For 12 crystals of three elements, the mean nearest-neighbour distance, shear modulus and Debye temperature were calculated with PBEsol using the unnamed code. The results are collected in the following table.

| crystal | structure | mean nearest-neighbour distance (Å) | shear modulus (GPa) | elastic Debye temperature (K) |
|---|---|---|---|---|
| In2TeS2 | I4_1md | 2.524 | 10.59 | 161 |
| GaCuTe2 | I-42d | 2.566 | 26.83 | 234 |
| Al2CuAg | P-6m2 | 2.610 | 42.24 | 352 |
| Si5GeSn2 | Cmm2 | 2.440 | 44.66 | 387 |
| InFeCo2 | Heusler | 2.548 | 69.81 | 390 |
| HfMoSi | Ima2 | 2.596 | 109.38 | 425 |
| HfTiSi4 | F222 | 2.574 | 110.59 | 560 |
| TaW2C3 | P-6m2 | 2.193 | 237.70 | 593 |
| GaBP2 | R3m | 2.068 | 80.40 | 607 |
| TiInN2 | P4/nmm | 2.110 | 131.23 | 635 |
| Sc2InN3 | Immm | 2.221 | 127.73 | 679 |
| AlB2N3 | Cmc2_1 | 1.609 | 212.59 | 1331 |

In general, the mean nearest-neighbour distance is smaller where the Debye temperature is higher, with some exceptions. One departure from the trend concerns HfMoSi and In2TeS2. With a Debye temperature of 425 K, HfMoSi lies above In2TeS2 at 161 K, but its mean nearest-neighbour distance, 2.596 Å, is larger than that of In2TeS2, 2.524 Å. The mean nearest-neighbour distance ranges from 1.609 Å for AlB2N3 to 2.610 Å for Al2CuAg.